## Films with (11-20) faces: surface energy, mean nearest-neighbour distance, minimum direct gap and electron affinity

The table lists surface energy, mean nearest-neighbour distance, minimum direct gap and electron affinity for 9 films with (11-20) faces, calculated at the PBEsol level with the unnamed plane-wave code.

| crystal | crystal structure | film | surface energy (J/m²) | mean nearest-neighbour distance (Å) | minimum direct gap (eV) | electron affinity (eV) |
|---|---|---|---|---|---|---|
| ZrGe2O6(11-20) | P-31m | 9.8 Å | 1.27 | 1.876 | 3.553 | 4.01 |
| GaInAs2(11-20) | R3m | 8.3 Å | 0.56 | 2.486 | 1.025 | 3.94 |
| ZnTe(11-20) | P6_422 | 7.1 Å | 0.36 | 2.596 | 0.594 | 4.08 |
| Al2SbP(11-20) | P3m1 | 18.4 Å | 0.50 | 2.431 | 0.761 | 4.00 |
| ZnCdO2(11-20) | P3m1 | 6.7 Å | 0.76 | 1.960 | 0.912 | 4.94 |
| Cs4CdAsP(11-20) | R3m | 6.2 Å | 0.17 | 3.021 | 0.534 | 1.24 |
| CuAgI2(11-20) | P3m1 | 6.5 Å | 0.06 | 2.582 | 1.964 | 3.43 |
| Mg3ZnO4(11-20) | R-3m | 4.5 Å | 2.23 | 2.033 | 0.695 | 3.65 |
| K2ZnCdBi2(11-20) | P-6m2 | 7.2 Å | 0.38 | 2.952 | 0.227 | 3.55 |

The minimum direct gap ranges from 0.227 eV for K2ZnCdBi2(11-20) to 3.553 eV for ZrGe2O6(11-20). Where the mean nearest-neighbour distance is larger, the minimum direct gap is usually smaller. The trend does not hold for CuAgI2(11-20) and Mg3ZnO4(11-20): with a larger mean nearest-neighbour distance (2.582 Å against 2.033 Å), CuAgI2(11-20) has a larger minimum direct gap (1.964 eV against 0.695 eV). Averaged over the 4 crystals that contain zinc, the minimum direct gap is 0.607 eV. The remaining crystals average 1.567 eV. Similar mean nearest-neighbour distance (2.596 Å for ZnTe(11-20), 2.582 Å for CuAgI2(11-20)) does not imply similar minimum direct gap here: 0.594 eV against 1.964 eV.